### Films that contain magnesium: calculated minimum direct gap, ionisation energy and electron affinity

The following table gives calculated minimum direct gap, ionisation energy and electron affinity for 12 films that contain magnesium. The calculations used LAK and were carried out in VASP. The structures used here were first relaxed with PBEsol. The tabulated values were then calculated on those fixed structures.

| crystal | crystal structure | film | minimum direct gap (eV) | ionisation energy (eV) | electron affinity (eV) |
|---|---|---|---|---|---|
| Mg3ZnSnO5(100) | – | 9 Å, Sn at the surface | 1.37 | 5.4 | 4.3 |
| MgCd4Te2Se3(11-20) | R3m | 6.6 Å | 2.11 | 5.7 | 3.6 |
| MgCdSeS(11-20) | R3m | 8.3 Å | 2.94 | 6.6 | 3.6 |
| MgZn2CdTe4(010) | Cm | 11.0 Å | 2.36 | 5.5 | 3.2 |
| MgZnNF(11-20) | P-6m2 | 7.0 Å | 1.83 | 4.7 | 3.0 |
| MgPbO2(100) | P4/nmm | 4.0 Å | 2.04 | 4.9 | 2.8 |
| MgTe(10-10) | P6_3mc | 3.9 Å | 3.42 | 6.0 | 2.6 |
| CaMgTe2(11-20) | P3m1 | 11.8 Å | 3.00 | 5.5 | 2.5 |
| MgO(10-10) | wurtzite | 8.6 Å | 3.49 | 5.8 | 2.4 |
| MgGe3SnO8(100) | – | 10 Å, Sn at the surface | 4.14 | 6.3 | 2.3 |
| Mg2Ge3O8(100) | – | 10 Å, Mg at the surface | 4.27 | 5.9 | 1.9 |
| Mg5ZnO6(100) | – | 13 Å, Mg at the surface | 3.97 | 5.4 | 1.6 |

The minimum direct gap spans a range from 1.37 eV for Mg3ZnSnO5(100) up to 4.27 eV for Mg2Ge3O8(100). Sorting by minimum direct gap and by electron affinity gives broadly opposite orders, since crystals with a larger minimum direct gap tend to have a smaller electron affinity. A counterexample: MgCdSeS(11-20) (minimum direct gap 2.94 eV, electron affinity 3.6 eV) and MgPbO2(100) (minimum direct gap 2.04 eV, electron affinity 2.8 eV). The minimum direct gap of MgCdSeS(11-20) is larger, yet its electron affinity is larger.